The following table holds results for 9 crystals of space group Im-3m, namely their Poisson's ratio and transverse speed of sound. These were computed with PBE in VASP.

\begin{tabular}{lrr}
\hline
crystal & Poisson's ratio & transverse speed of sound (km/s) \\
\hline
Cs4I3Br & 0.27 & 1.164 \\
Cs4IBr3 & 0.27 & 1.224 \\
MgSc3Ag4 & 0.33 & 2.140 \\
Li4Mg3Bi & 0.22 & 2.453 \\
AlRu4Ge3 & 0.34 & 2.830 \\
Sc4AlRu3 & 0.30 & 3.036 \\
Al4RhRu3 & 0.28 & 3.654 \\
Sc4Al3Ru & 0.25 & 3.709 \\
Al4Co3Ru & 0.23 & 4.319 \\
\hline
\end{tabular}

The transverse speed of sound ranges from 1.164 km/s for Cs4I3Br to 4.319 km/s for Al4Co3Ru. The values in the table do not show any clear tendency linking the transverse speed of sound with the Poisson's ratio.